**Results for crystals that contain magnesium: density and longitudinal speed of sound**

The table lists density and longitudinal speed of sound for 11 crystals that contain magnesium, calculated with MACE-MPA-0 in MACE. Mean atomic mass is given for reference and is fixed by the formula of each crystal.

| crystal | density (g/cm³) | mean atomic mass (u) | longitudinal speed of sound (km/s) |
|---|---|---|---|
| MgHfFe2Re2 (Pm) | 12.268 | 114.48 | 4.57 |
| MgZrTa2O8 (P2) | 6.954 | 50.45 | 5.89 |
| Mg5HgO6 (Cmmm) | 5.403 | 34.84 | 6.65 |
| MgZnCdHgSe4 (Pm) | 5.349 | 89.82 | 3.49 |
| MgNbC2 (P4/mmm) | 5.153 | 35.31 | 8.19 |
| Mg2ZnCdO4 (P-4m2) | 4.535 | 36.30 | 5.79 |
| MgZn3TeS3 (Amm2) | 3.986 | 55.53 | 4.60 |
| MgZrB2O6 (R-3) | 3.758 | 23.31 | 7.78 |
| Mg6TeSe5 (P31m) | 3.279 | 55.69 | 4.54 |
| CaMgO4 (P2_1/c) | 3.074 | 21.40 | 7.35 |
| Mg8Si2GeSn (I4/mmm) | 2.707 | 36.83 | 5.78 |

Of all entries, MgNbC2 shows the highest longitudinal speed of sound (8.19 km/s) and MgZnCdHgSe4 the lowest (3.49 km/s). Crystals with a higher mean atomic mass tend to have a lower longitudinal speed of sound. The tendency does not hold for MgNbC2 compared with CaMgO4. With mean atomic mass values of 35.31 u and 21.40 u, their longitudinal speeds of sound are 8.19 km/s and 7.35 km/s, so the longitudinal speed of sound of MgNbC2 is higher. The 3 crystals that contain zinc have a mean longitudinal speed of sound of 4.63 km/s. For the others the mean is 6.34 km/s.